## Mean nearest-neighbour distance and density of crystals that contain nitrogen

Listed below are the mean nearest-neighbour distance and density of 10 crystals that contain nitrogen, as calculated with MACE-MPA-0 in MACE. The column for mean atomic mass comes straight from the formula of each crystal, not from the calculations.

<table>
<tr><th>crystal</th><th>mean atomic mass (u)</th><th>mean nearest-neighbour distance (Å)</th><th>density (g/cm³)</th></tr>
<tr><td>ScBN2 (P4/mmm)</td><td>20.9</td><td>2.0915</td><td>3.769</td></tr>
<tr><td>Li16Ta2N8O (R-3)</td><td>22.3</td><td>2.0274</td><td>3.732</td></tr>
<tr><td>Ti2MnCN2 (P3m1)</td><td>31.8</td><td>2.0598</td><td>5.762</td></tr>
<tr><td>ZrTiN2 (P3m1)</td><td>41.8</td><td>2.1973</td><td>6.361</td></tr>
<tr><td>Ti2NbMo3N6 (P3m1)</td><td>46.7</td><td>2.1453</td><td>7.587</td></tr>
<tr><td>Zr2CN (P4/nmm)</td><td>52.1</td><td>2.2960</td><td>6.812</td></tr>
<tr><td>NbMo2CN2 (P3m1)</td><td>54.1</td><td>2.1784</td><td>8.579</td></tr>
<tr><td>Hf2Ti2VN5 (C2/m)</td><td>57.4</td><td>2.1048</td><td>9.144</td></tr>
<tr><td>InN (zinc blende)</td><td>64.4</td><td>2.1918</td><td>6.598</td></tr>
<tr><td>La2ZrS2N2 (P-6m2)</td><td>65.9</td><td>2.5131</td><td>5.294</td></tr>
</table>

A larger mean nearest-neighbour distance usually goes with a higher mean atomic mass in this table, with some exceptions. For ZrTiN2 and Hf2Ti2VN5 the tendency is reversed: mean nearest-neighbour distance 2.1973 Å against 2.1048 Å, mean atomic mass 41.8 u against 57.4 u, so ZrTiN2 has the larger mean nearest-neighbour distance but the lower mean atomic mass. Of all entries, La2ZrS2N2 has the largest mean nearest-neighbour distance (2.5131 Å) and Li16Ta2N8O the smallest (2.0274 Å). Some of these crystals exist only on paper. The calculations do not tell whether all of them can be made.